The values in this table were calculated, not taken from elsewhere: density of states near the Fermi level and net spin moment per atom for 9 crystals of space group P-6m2, from LDA runs in CP2K. All structures had been relaxed with PBE first, and the calculations here were done on those. The mean atomic mass was derived from the formula rather than from the runs.

```
crystal    DOS within 0.2 eV of the Fermi level (states/eV per atom)  net moment per atom (μB)  mean atomic mass (u)
Sc2MnSiN4                                                      0.203                      0.55                    29
Cr2AsP                                                         0.670                      1.13                    52
AlCo4Ge                                                        1.534                      0.00                    56
Cr2SbP                                                         0.792                      1.19                    64
V3Fe3Sn2                                                       0.799                      0.71                    70
Mn3Fe3Sn2                                                      0.994                      1.74                    71
GaFe6Bi                                                        0.638                      1.86                    77
Fe2TeSe                                                        1.062                      1.22                    80
Cr2BiP                                                         0.514                      1.51                    86
```

The net spin moment per atom ranged from 0.00 μB for AlCo4Ge up to 1.86 μB for GaFe6Bi. Crystals with a higher mean atomic mass mostly had a larger net spin moment per atom as well.

One exception was Fe2TeSe: its mean atomic mass was higher than that of Mn3Fe3Sn2 (80 u against 71 u), yet its net spin moment per atom was smaller (1.22 μB against 1.74 μB). Averaged over the 4 crystals that contain iron, the net spin moment per atom was 1.38 μB. For the others the mean was 0.88 μB. Down one group, the net spin moment per atom increased at each step, as the series Cr2AsP 1.13 μB, Cr2SbP 1.19 μB, Cr2BiP 1.51 μB showed.